## Calculated band gaps for crystals that contain beryllium

This table lists the band gaps of 15 crystals that contain beryllium, calculated with PBEsol+D3(BJ) in GPAW 26.7.0. Structural relaxation was carried out separately, with PBEsol, before the properties were computed. Mean atomic masses are included for reference. They follow from the formula of each crystal.

| crystal | structure | band gap (eV) | mean atomic mass (u) |
|---|---|---|---|
| BeAg2SnSe4 | I-42m | 0.00 | 82.42 |
| ZnBe3Se4 | P-43m | 2.73 | 51.04 |
| ZnBe3Cd2Te3Se3 | P31m | 1.35 | 78.08 |
| BeO | P4_2/mnm | 7.14 | 12.51 |
| BeSe | zinc blende | 3.69 | 43.99 |
| Be2C | antifluorite | 2.19 | 10.01 |
| LiBeP | P4/nmm | 1.42 | 15.64 |
| MgBeHg2Te4 | P3m1 | 0.22 | 118.11 |
| BeSnSeS | P3m1 | 0.95 | 59.69 |
| ZnBeCdTe3 | P3m1 | 1.17 | 94.93 |
| Zn3BeSe4 | P-43m | 1.88 | 65.13 |
| LiBeAs | P4/nmm | 1.28 | 30.29 |
| BeO | rock salt | 8.33 | 12.51 |
| MgBe2N2 | P-3m1 | 4.16 | 14.07 |
| Na2BeSnSe4 | I-42m | 0.30 | 61.20 |

A larger band gap goes, for most of the crystals, with a lower mean atomic mass. One case that departs from this is ZnBe3Se4, whose band gap of 2.73 eV exceeds the 1.42 eV of LiBeP, while its mean atomic mass of 51.04 u is higher than the 15.64 u of LiBeP. Of the crystals listed, BeO (rock salt) has the largest band gap (8.33 eV) and BeAg2SnSe4 the smallest (0.00 eV). As is usual for PBEsol+D3(BJ), the calculated band gaps are expected to be smaller than measured band gaps.